# Computed substitution energy and density of states near the Fermi level for a set of point defects in crystals that contain zirconium

The table below lists the substitution energy and density of states near the Fermi level of 10 point defects in crystals that contain zirconium. All values were calculated with PBE using GPAW 26.7.0.

| crystal | crystal structure | defect | substitution energy (eV) | DOS within 0.4 eV of the Fermi level (states/eV per atom) |
|---|---|---|---|---|
| ZrHfAl4C5 | R3m | Si-doped, cell of 33 atoms | -1.0 | 0.092 |
| ZrV2 | cubic Laves | Cr-doped, cell of 24 atoms | -0.2 | 1.726 |
| ZrAl3 | I4/mmm | Zn-doped, cell of 32 atoms | 0.2 | 0.267 |
| ZrSe | NiAs type | Hf-doped, cell of 36 atoms | 0.5 | 0.413 |
| Zr2Ni | I4/mcm | Fe-doped, cell of 24 atoms | 0.6 | 1.210 |
| Ba2ZrNbO6 | P4/mmm | F-doped, cell of 40 atoms | 0.6 | 0.236 |
| ZrTi2N3 | P-3m1 | Nb-doped, cell of 24 atoms | 1.2 | 0.389 |
| ZrHfC2 | R-3m | Mo-doped, cell of 28 atoms | 2.0 | 0.213 |
| ZrHfN2 | P4/mmm | Mo-doped, cell of 32 atoms | 2.9 | 0.310 |
| Zr2TiN3 | I4/mmm | Bi-doped, cell of 30 atoms | 7.6 | 0.379 |

No clear connection between the substitution energy and the density of states near the Fermi level can be seen among the crystals listed. The substitution energy of Bi-doped Zr2TiN3, 7.6 eV, is the highest in the table, while that of Si-doped ZrHfAl4C5, -1.0 eV, is the lowest.

These energies describe neutral defects, where any added or removed atoms are exchanged with the pure elements.